## Table of minimum direct gap, mean nearest-neighbour distance and density for crystals of space group Pmmm

The table below contains 6 crystals of space group Pmmm, together with their minimum direct gap, mean nearest-neighbour distance and density as calculated in VASP with PBEsol.

| crystal | minimum direct gap (eV) | mean nearest-neighbour distance (Å) | density (g/cm³) |
|---|---|---|---|
| TlPbI2Br | 1.225 | 3.21 | 6.1 |
| MgAgHBr2 | 2.222 | 2.43 | 5.0 |
| Y3ScIn2N6 | 0.381 | 2.35 | 6.5 |
| NaZnHF2 | 4.105 | 2.02 | 3.8 |
| W2MoTeO12 | 0.298 | 1.90 | 5.9 |
| HfSi2GeO8 | 1.754 | 1.84 | 6.3 |

Knowing the minimum direct gap of a crystal in this table gives no clear indication of its mean nearest-neighbour distance. The mean nearest-neighbour distance is largest for TlPbI2Br, at 3.21 Å, and smallest for HfSi2GeO8, at 1.84 Å.